The table lists 7 crystals that contain gallium together with their density, minimum direct gap and mean nearest-neighbour distance, as calculated with PBE0 in VASP. The mean atomic mass in the table follows from the formula alone, so no calculation was needed for it.

| crystal | density (g/cm³) | minimum direct gap (eV) | mean nearest-neighbour distance (Å) | mean atomic mass (u) |
|---|---|---|---|---|
| GaSb (zinc blende) | 5.52 | 1.46 | 2.6539 | 95.74 |
| Ga4GeSb2Se (I-42m) | 5.30 | 1.20 | 2.5216 | 84.25 |
| Mg2GaAuS4 (I-42m) | 4.21 | 3.32 | 2.3540 | 55.44 |
| SrGaSiH (P3m1) | 4.13 | 2.42 | 2.1057 | 46.61 |
| Mg2GaAgS4 (I-42m) | 3.32 | 4.02 | 2.3601 | 44.31 |
| KMg2GaS4 (I-42m) | 2.53 | 4.51 | 2.4192 | 35.71 |
| LiMg2GaS4 (I-42m) | 2.46 | 5.07 | 2.3463 | 31.69 |

As a rough rule here, the larger the minimum direct gap, the lower the density. The trend does not hold for GaSb compared with Ga4GeSb2Se. With 1.46 eV against 1.20 eV, GaSb has the larger minimum direct gap, but its density of 5.52 g/cm³ is higher than that of Ga4GeSb2Se, which is 5.30 g/cm³.

The minimum direct gap ranges from 1.20 eV for Ga4GeSb2Se up to 5.07 eV for LiMg2GaS4. Averaged over the 4 crystals that contain sulfur, the minimum direct gap is 4.23 eV. The other crystals average 1.69 eV.